The table below gives the substitution energy, distance to the site's neighbours and change in volume per atom of 10 point defects in crystals that contain oxygen, all calculated with PBEsol in GPAW 26.7.0.

```
crystal    crystal structure                                                                defect  substitution energy (eV)  mean distance to neighbours (Å)  change in volume (%)
W3MoO12                 Pmm2                                            Nb-doped, cell of 32 atoms                       0.0                           1.9214                   1.1
ZrTi3O8                 C222                                            Ta-doped, cell of 36 atoms                       0.8                           1.9777                   1.2
TiO2                P4_2/mnm                                            Nb-doped, cell of 24 atoms                       1.1                           1.9783                   1.6
MgZnO2                  P3m1                                            Fe-doped, cell of 36 atoms                       1.6                           1.9677                   0.3
ZnGeO3                   R-3                                            In-doped, cell of 40 atoms                       2.9                           2.1319                   2.0
TiSi2O6                   C2                                             V-doped, cell of 36 atoms                       2.9                           1.7795                  −0.9
Al2CoO4               spinel                                            Au-doped, cell of 28 atoms                       3.2                           2.1375                   3.3
ScAlIn2O6                 R3                                            Sn-doped, cell of 40 atoms                       5.9                           2.1045                   1.4
SiGeO4                  Cmmm                                            Cl-doped, cell of 24 atoms                       5.9                           2.3533                  14.5
Lu2O3                  P-3m1  Pb-doped, −1.5% biaxial strain in the (0001) plane, cell of 30 atoms                       7.2                           2.4233                   1.3
```

Cl-doped SiGeO4 has the largest change in volume per atom in the table (14.5 %). The smallest change in volume per atom belongs to V-doped TiSi2O6 (−0.9 %). As a tendency, a larger change in volume per atom goes with a larger distance to the site's neighbours. In-doped ZnGeO3 and Pb-doped Lu2O3 go against this. The change in volume per atom of In-doped ZnGeO3 is larger (2.0 % against 1.3 %), but its distance to the site's neighbours is smaller (2.1319 Å against 2.4233 Å). Defect energies are for neutral defects, with atoms exchanged with the pure elements.